### Computed surface energy and work function for films that contain zirconium

For 11 films that contain zirconium, surface energy and work function were calculated with PBEsol, using Quantum ESPRESSO 7.5. The results are tabulated below.

| crystal | crystal structure | film | surface energy (J/m²) | work function (eV) |
|---|---|---|---|---|
| Zr2HfNbN4(11-20) | P-6m2 | 7.7 Å | 2.718 | 3.932 |
| ZrTaSi4(110) | F222 | 4.3 Å | 2.031 | 3.918 |
| ZrNb3C4(11-20) | R-3m | 6.4 Å | 3.395 | 3.889 |
| ZrAl2(10-10) | P6_3/mmc | 13.7 Å | 1.847 | 3.885 |
| Zr2Ti2NbN5(100) | C2/m | 13.4 Å | 2.790 | 3.737 |
| ZrTi2WC4(11-20) | R-3m | 6.2 Å | 3.355 | 3.701 |
| ZrMn2(10-10) | P6_3/mmc | 12.6 Å | 2.583 | 3.651 |
| ZrHfC2(11-20) | R-3m | 4.9 Å | 3.789 | 3.596 |
| ZrHfCN(11-20) | R3m | 6.5 Å | 3.360 | 3.439 |
| Zr4CN3(010) | C2/m | 8.1 Å | 3.069 | 2.850 |
| Zr2VN3(010) | Immm | 4.5 Å | 1.398 | 2.761 |

Zr2HfNbN4(11-20) has the largest work function, 3.932 eV. Zr2VN3(010) has the smallest, 2.761 eV. No clear link between work function and surface energy appears in these data. The work function of ZrNb3C4(11-20) and ZrAl2(10-10) is almost equal, 3.889 eV and 3.885 eV. Their surface energy differs clearly: 3.395 J/m² against 1.847 J/m².